# Crystals that contain antimony: linear thermal expansion coefficient at 300 K, effective hole mass and heat capacity at 300 K

What follows are the calculated linear thermal expansion coefficient at 300 K, effective hole mass and heat capacity at 300 K of 8 crystals that contain antimony. The method was PBEsol, and the program was VASP.

| crystal | linear thermal expansion at 300 K (×10⁻⁶/K) | hole mass (mₑ) | isobaric heat capacity at 300 K (J/(K·mol of atoms)) |
|---|---|---|---|
| Ga3SbP2 (I-4m2) | 6 | 0.1 | 22.73 |
| Na3Sb (Fm-3m) | 44 | 0.1 | 26.07 |
| Al2GaSbAs2 (I-4m2) | 5 | 0.2 | 22.80 |
| CaMgCdSb2 (P3m1) | 14 | 0.2 | 24.41 |
| Al4SbAs3 (I-42m) | 4 | 0.2 | 22.32 |
| Ca3Sb2 (P-3m1) | 19 | 0.3 | 24.71 |
| B4Sb3P (P-43m) | 4 | 0.4 | 17.93 |
| ZrCoSb (half-Heusler) | 8 | 1.2 | 23.48 |

For this set of crystals, the linear thermal expansion coefficient at 300 K does not track the effective hole mass.